Calculated density of states near the Fermi level, change in volume per atom and distance to the site's neighbours for point defects in crystals that contain boron

Here are density of states near the Fermi level, change in volume per atom and distance to the site's neighbours for 11 point defects in crystals that contain boron. None of these are measured. They were calculated with PBEsol in Quantum ESPRESSO.

\begin{tabular}{lrrrrr}
\hline
crystal & crystal structure & defect & DOS within 0.4 eV of the Fermi level (states/eV per atom) & change in volume (\%) & mean distance to neighbours (Å) \\
\hline
ScBS3 & I-4m2 & Ge-doped, cell of 25 atoms & 0.11 & 3.40 & 2.33 \\
HfB2 & P6/mmm & 25\% Pb & 0.15 & 7.32 & 2.62 \\
ReB2 & P6\_3/mmc & 12.5\% Mo & 0.23 & 0.34 & 2.25 \\
HfTiBN & R3m & 25\% C & 0.28 & 0.80 & 2.22 \\
HfTaB2 & P4/mmm & Cl-doped, cell of 32 atoms & 0.28 & 1.57 & 2.45 \\
WB2 & P6\_3/mmc & 3.12\% Al & 0.28 & 2.56 & 1.91 \\
Sc2BC2 & I4/mmm & Zr-doped, cell of 25 atoms & 0.34 & 0.10 & 2.31 \\
CrFeB4 & P-6m2 & Ni-doped, cell of 24 atoms & 0.45 & 0.81 & 2.10 \\
ScRh3B & Pm-3m & 25\% Ti & 0.46 & -0.87 & 2.82 \\
LaAl2Ru2B & P4/mmm & Mn-doped, cell of 24 atoms & 0.49 & -0.87 & 2.02 \\
YRu3B2 & P6/mmm & 8.33\% C & 0.64 & -0.34 & 2.11 \\
\hline
\end{tabular}

As a rule, a higher density of states near the Fermi level comes with a smaller change in volume per atom. The rule is not strict. Cl-doped HfTaB2 and ReB2 with 12.5% Mo are one exception. The density of states near the Fermi level of Cl-doped HfTaB2 is higher (0.28 states/eV per atom against 0.23 states/eV per atom). But its change in volume per atom is larger (1.57 % against 0.34 %). Group the crystals. 3 of them contain hafnium, with a mean change in volume per atom of 3.23 %. The others give a mean of 0.64 %.